Computed density and mean nearest-neighbour distance for crystals of space group C2/m

Using SevenNet at the SevenNet-l3i5 level, we obtained the density and mean nearest-neighbour distance of 13 crystals of space group C2/m, as listed below. From the formula alone, the mean atomic mass is fixed, so it is not a computed result.

```
crystal     density (g/cm³)  mean atomic mass (u)  mean nearest-neighbour distance (Å)
Pb5SeS4                 7.5                124.32                                 3.01
PdTeSe                  7.6                104.33                                 2.60
Sn5Se3S2                5.6                 89.46                                 2.95
VCr2As2I2               5.6                 79.80                                 2.62
TaWSi4                  9.3                 79.52                                 2.64
La3Re2O10               7.7                 63.28                                 2.03
Al3In5N8                7.0                 47.94                                 2.19
CaZrCo4Si4              5.6                 47.94                                 2.37
MnGa2FeF10              3.9                 31.44                                 1.92
Ti2CN                   5.1                 30.44                                 2.14
Mg5Zn2O7                4.4                 26.02                                 2.12
Al5GaN6                 4.6                 24.06                                 2.01
Al2O3                   3.5                 20.39                                 1.80
```

The density ranges from 3.5 g/cm³ for Al2O3 to 9.3 g/cm³ for TaWSi4. Crystals with a higher density tend to have a higher mean atomic mass as well.

For TaWSi4 and Pb5SeS4, the trend does not hold: the density is 9.3 g/cm³ for TaWSi4 and 7.5 g/cm³ for Pb5SeS4, whereas the mean atomic mass is 79.52 u and 124.32 u, respectively, so the mean atomic mass of TaWSi4 is lower. A larger volume per atom (27.7 Å³ against 14.2 Å³) makes Pb5SeS4 the less dense of the two, although its atoms are heavier than those of TaWSi4. This follows from density being the mean atomic mass over the volume per atom. Likewise, La3Re2O10 shows a higher density than Sn5Se3S2 (7.7 g/cm³ and 5.6 g/cm³, respectively) but a mean atomic mass that is lower (63.28 u against 89.46 u). Sn5Se3S2 is less dense than La3Re2O10 even though its atoms are heavier on average. The reason is the volume per atom, 26.6 Å³ for Sn5Se3S2 against 13.7 Å³ for La3Re2O10, which enters the density as the divisor of the mean atomic mass.